Crystals that contain rubidium compared by band gap and maximum atomic spin moment

This table holds band gap and maximum atomic spin moment for 10 crystals that contain rubidium. The values come from HSE06 calculations run in the unnamed plane-wave code. All structures used here come from a prior relaxation with PBE.

<table>
<tr><th>crystal</th><th>band gap (eV)</th><th>max. spin moment of an atom (μB)</th></tr>
<tr><td>CsRbNi2Cl6 (P-6m2)</td><td>4.2</td><td>1.685</td></tr>
<tr><td>RbNiCl3 (P6_3/mmc)</td><td>4.2</td><td>1.683</td></tr>
<tr><td>Rb2NiO2 (I4/mmm)</td><td>3.9</td><td>1.413</td></tr>
<tr><td>Rb3KNi2O4 (Amm2)</td><td>3.8</td><td>1.414</td></tr>
<tr><td>Rb3KNiHgO4 (Amm2)</td><td>3.8</td><td>1.418</td></tr>
<tr><td>RbK3Ni2O4 (Amm2)</td><td>3.7</td><td>1.416</td></tr>
<tr><td>RbKHo2S4 (C2/m)</td><td>3.3</td><td>4.000</td></tr>
<tr><td>Rb2MoCl6 (Fm-3m)</td><td>0.0</td><td>1.460</td></tr>
<tr><td>Rb4CrPtF12 (R-3m)</td><td>0.0</td><td>1.733</td></tr>
<tr><td>RbYV2O6 (P4/mmm)</td><td>0.0</td><td>0.889</td></tr>
</table>

Sorting the crystals by band gap leaves the maximum atomic spin moments without a clear trend. A mean maximum atomic spin moment of 1.310 μB holds for the 5 crystals that contain oxygen, compared with 2.112 μB for the others.